The table lists the density and volume per atom of 16 crystals that contain titanium, calculated with r2SCAN in the unnamed code. The mean atomic mass is not a result of the calculations but follows from the formula.

```
crystal    structure  mean atomic mass (u)  density (g/cm³)  volume per atom (Å³)
TiO2        P4_2/mnm                  26.6              4.2                  10.4
TiO      zinc blende                  31.9              4.3                  12.2
TiAl3           I4mm                  32.2              3.4                  15.7
Ti2H           Pn-3m                  32.2              4.3                  12.6
Ti3C2          P-3m1                  33.5              4.6                  12.1
TiSi2           Cmcm                  34.7              4.1                  14.2
TiSi2    cubic Laves                  34.7              4.3                  13.5
SrTiO3          Cmmm                  36.7              5.1                  12.0
TiAl         WC type                  37.4              3.8                  16.5
Ti5Si3      P6_3/mcm                  40.4              4.4                  15.4
Ti3Al          P-6m2                  42.6              4.2                  17.0
Ti3Al          Fm-3m                  42.6              4.3                  16.6
TiCo2    cubic Laves                  55.2              7.2                  12.8
Ti3In     Cu3Au type                  64.6              6.0                  17.9
CsTi3     Cu3Au type                  69.1              5.6                  20.5
TiPt8         I4/mmm                 178.7             19.6                  15.2
```

CsTi3 has the largest volume per atom in the table, 20.5 Å³, and TiO2 the smallest, 10.4 Å³. Crystals with a larger volume per atom mostly have a higher mean atomic mass as well. TiAl3 breaks the pattern relative to TiCo2. Its volume per atom is larger (15.7 Å³ against 12.8 Å³), and still its mean atomic mass is lower (32.2 u against 55.2 u). The volume per atom barely separates Ti5Si3 (15.4 Å³) from TiPt8 (15.2 Å³), while the mean atomic mass does: 40.4 u against 178.7 u. Averaged over the 3 crystals that contain oxygen, the volume per atom is 11.5 Å³. The remaining crystals average 15.4 Å³.